Screening point defects in crystals that contain oxygen by maximum atomic spin moment and maximum gap near the Fermi level

The table below lists the maximum atomic spin moment and maximum gap near the Fermi level of 19 point defects in crystals that contain oxygen, calculated with PBEsol in VASP 6.6.1.

```
crystal    crystal structure                                                                       defect  max. spin moment of an atom (μB)  max. gap near the Fermi level (eV)
SiO2                      C2                                                                       25% Al                               0.3                                 5.4
KBe2BO3F2                R32                                                    N-doped, cell of 36 atoms                               0.5                                 4.2
LaAlO3                  R-3c                                                   Eu-doped, cell of 40 atoms                               6.1                                 3.7
Li3CrO4               Pmn2_1                                   Li vacancy (site 2 of 2), cell of 31 atoms                               0.7                                 2.7
Li2TaNbO6                 R3                            Ta-on-Li antisite (site 2 of 2), cell of 40 atoms                               0.5                                 2.6
AlGaO3                    Cc                                                    N-doped, cell of 40 atoms                               0.5                                 2.4
ScTaO4                  P2/c                                                                     12.5% Ir                               1.1                                 2.0
YScTa2O8                  P2                                             Y interstitial, cell of 25 atoms                               0.3                                 1.9
NbGaO4                  C2/m                                                   Pb-doped, cell of 36 atoms                               0.3                                 1.8
AgReO4                I4_1/a                                                   Mo-doped, cell of 24 atoms                               0.1                                 1.7
Hf2SiSnO8              I-4m2                                                    V-doped, cell of 24 atoms                               1.0                                 1.3
Sr2ZrTiO6               I4/m                                                    P-doped, cell of 40 atoms                               0.3                                 0.9
GeSn3O8                  R-3                                                 Sn vacancy, cell of 23 atoms                               0.5                                 0.8
MgZnCd2O4                 Pm                                   Cd vacancy (site 1 of 2), cell of 31 atoms                               0.2                                 0.7
NaRhO2                  R-3m  Rh-on-Na antisite, −3% biaxial strain in the (0001) plane, cell of 28 atoms                               1.4                                 0.7
CrClO                      –                                                                 25% N, sheet                               2.7                                 0.6
ZnSnO3                   R3c                                                   Cu-doped, cell of 40 atoms                               0.6                                 0.6
TiGeO4                  Cmmm                                                                      12.5% N                               0.6                                 0.4
LiLa2FeO6                R-3                                                   Mn-doped, cell of 40 atoms                               2.3                                 0.4
```

Knowing the maximum gap near the Fermi level of a crystal in this set tells us little about its maximum atomic spin moment.